We report the formation energy, elastic constant C12 and elastic constant C13 of 10 crystals that contain gallium. Each value was calculated with PET-OMat-S+D3(BJ), as implemented in UPET 0.3.1.

```
crystal	structure	formation energy (eV/atom)	C12 (GPa)	C13 (GPa)
Ga4SeC2S	I-4	-0.156	65.0	74.6
Ga4InAs5	I-4	-0.259	38.7	47.5
AlGa4InSb6	R3	-0.062	34.7	24.3
Al6GaAs7	I-4m2	-0.392	29.0	54.3
Al2GaSbP2	I-4m2	-0.290	28.9	54.8
Ga2AgSbS5	P3m1	-0.467	27.9	18.7
GaTlS2	P-6m2	-0.414	24.9	12.5
Al3Ga5Te2Se3S3	P3m1	-0.562	23.3	12.0
Al5Ga3Te2Se3S3	P3m1	-0.561	21.9	10.9
Al6Ga2Te2Se3S3	P3m1	-0.580	21.1	10.4
```

Values of the formation energy lie between -0.580 eV/atom, for Al6Ga2Te2Se3S3, and -0.062 eV/atom, for AlGa4InSb6. Crystals with a higher elastic constant C12 tend to have a higher formation energy as well. The trend does not hold for Ga4SeC2S and AlGa4InSb6. Although the elastic constant C12 of Ga4SeC2S is higher (65.0 GPa compared with 34.7 GPa), its formation energy is lower, at -0.156 eV/atom against -0.062 eV/atom.